Calculated density of states near the Fermi level, band gap and volume per atom of crystals that contain lithium

The table below lists the density of states near the Fermi level, band gap and volume per atom of 9 crystals that contain lithium, calculated with SCAN in VASP 6.6.1. A note on the mass column. No calculation is needed for it. It comes from the chemical formula alone.

```
crystal  structure  mean atomic mass (u)  DOS within 0.2 eV of the Fermi level (states/eV per atom)  band gap (eV)  volume per atom (Å³)
Li3Au        Fm-3m                  54.4                                                      0.293           0.00                 14.83
LiGa2Pt    Heusler                  85.4                                                      0.237           0.00                 13.71
Li3La       P4/mmm                  39.9                                                      1.432           0.00                 27.54
LiAl2Pd    Heusler                  41.8                                                      0.213           0.00                 13.70
Li2LaIn    Heusler                  66.9                                                      0.248           0.00                 22.27
LiAg2Sn    Heusler                  85.3                                                      0.225           0.00                 17.85
LiCu5       P6/mmm                  54.1                                                      0.278           0.00                 13.12
Li6CS        P-6m2                  10.7                                                      0.090           0.00                 12.14
LiB       P6_3/mmc                   8.9                                                      0.132           0.00                 10.82
```

Which crystal has the largest volume per atom? It is Li3La, at 27.54 Å³. The smallest belongs to LiB, at 10.82 Å³. Now compare volume per atom and density of states near the Fermi level. Crystals with a larger volume per atom mostly have a higher density of states near the Fermi level as well. This is a tendency, not a strict rule. Not every pair follows the trend. For LiAg2Sn the volume per atom is 17.85 Å³ and the density of states near the Fermi level is 0.225 states/eV per atom. For LiCu5 they are 13.12 Å³ and 0.278 states/eV per atom. So LiAg2Sn has the larger volume per atom, but its density of states near the Fermi level is lower.